This memo covers 16 crystals with the cubic perovskite structure. For each, elastic constant C12, longitudinal speed of sound, minimum optical phonon frequency and elastic constant C11 were calculated with PBEsol, using VASP.

```
crystal  C12 (GPa)  longitudinal speed of sound (km/s)  min. optical phonon at Γ (cm⁻¹)  C11 (GPa)
HfGeO3          86                               6.240                           -233.4      379.3
LuGaO3         122                               6.160                           -171.1      366.4
LaAlSe3         49                               4.635                            -75.7      125.7
CaWO3          106                               6.169                            -73.8      435.0
SrHfSe3         36                               4.265                            -71.8      137.1
KHgCl3          24                               3.433                            -47.3       55.8
RbCaF3          22                               5.138                             52.7      117.2
KMgCl3          19                               5.148                             54.9       66.6
SrSnO3          82                               6.701                             60.3      306.8
LaGaO3         125                               6.790                             64.2      335.9
ZnTlF3          64                               4.058                             73.7      127.6
CsCdF3          38                               4.192                             77.2      113.3
SrTaO3          92                               6.237                             86.7      416.2
CsCaH3          11                               4.123                            113.9       54.5
KMgH3           19                               6.838                            189.2       73.2
KMnH3           29                               5.906                            190.4       92.0
```

LaGaO3 has the highest elastic constant C12 in the table, at 125 GPa. CsCaH3 has the lowest, at 11 GPa. Crystals with a higher elastic constant C11 mostly have a higher elastic constant C12 as well.

The trend fails for SrTaO3 and LaGaO3. Of the two, SrTaO3 has the higher elastic constant C11, at 416.2 GPa against 335.9 GPa. Yet its elastic constant C12 of 92 GPa is lower than the 125 GPa of LaGaO3. The same kind of exception occurs for SrHfSe3 and LaAlSe3. SrHfSe3 has the higher elastic constant C11, 137.1 GPa compared with 125.7 GPa. Its elastic constant C12, however, is lower, 36 GPa compared with 49 GPa. For crystals that contain oxygen (6 of them), the average elastic constant C12 is 102 GPa. For the others it is 31 GPa. Some frequencies in the table may be negative. These stand for imaginary modes, and the structure is then not stable in this form.